The entries in the table are the minimum direct gap, volume per atom and minimum optical phonon frequency of 7 crystals of three elements, computed with RPBE in SIESTA.

| crystal | minimum direct gap (eV) | volume per atom (Å³) | min. optical phonon at Γ (cm⁻¹) |
|---|---|---|---|
| HfSi3O8 (Cmmm) | 3.239 | 9.386 | 70.1 |
| PbZrO3 (cubic perovskite) | 2.492 | 14.958 | -111.1 |
| KAsO2 (R-3m) | 1.569 | 15.545 | -196.9 |
| Mg2HgSe3 (P-3m1) | 0.879 | 23.073 | -36.2 |
| AlInP2 (P-4m2) | 1.573 | 24.116 | 105.5 |
| BaLiAs (P-6m2) | 0.728 | 28.830 | 68.4 |
| Pb2SeS (R-3m) | 0.728 | 29.882 | 40.8 |

As a rule, though not always, a crystal with a larger minimum direct gap has a smaller volume per atom. AlInP2 and KAsO2 go against this trend. AlInP2 has the larger minimum direct gap of the two (1.573 eV against 1.569 eV), yet its volume per atom, 24.116 Å³, is larger than that of KAsO2, 15.545 Å³. KAsO2 and AlInP2 have nearly the same minimum direct gap (1.569 eV and 1.573 eV), but clearly different values of volume per atom, 15.545 Å³ and 24.116 Å³. In the table, imaginary phonon frequencies are listed as negative numbers. Where one appears, the structure cannot be considered stable in this form.